**Table of lattice parameter a, density and band gap for crystals with the zinc-blende structure that contain silicon**

The lattice parameter a, density and band gap listed here for 8 crystals with the zinc-blende structure that contain silicon are calculated values (PBEsol, Quantum ESPRESSO 7.5). The mean atomic mass is given by the formula rather than calculated.

```
crystal  a (Å)  density (g/cm³)  mean atomic mass (u)  band gap (eV)
NiSi     5.082            4.390                    43           0.00
FeSi     5.103            4.194                    42           0.00
PtSi     5.366            9.592                   112           0.00
CoSi     5.024            4.558                    44           0.00
RuSi     5.257            5.905                    65           0.32
SiGe     5.537            3.940                    50           0.46
SiSn     5.986            4.545                    73           0.48
SiC      4.356            3.222                    20           1.24
```

A higher mean atomic mass generally goes with a higher density here, though not in every case. An exception: SiGe has a higher mean atomic mass than NiSi (50 u against 43 u), yet its density is lower (3.940 g/cm³ against 4.390 g/cm³). Although its atoms are heavier, SiGe is less dense than NiSi. The reason is the volume per atom, 21.2 Å³ for SiGe against 16.4 Å³ for NiSi, since density is mean atomic mass over volume per atom. The density ranges from 3.222 g/cm³ for SiC to 9.592 g/cm³ for PtSi.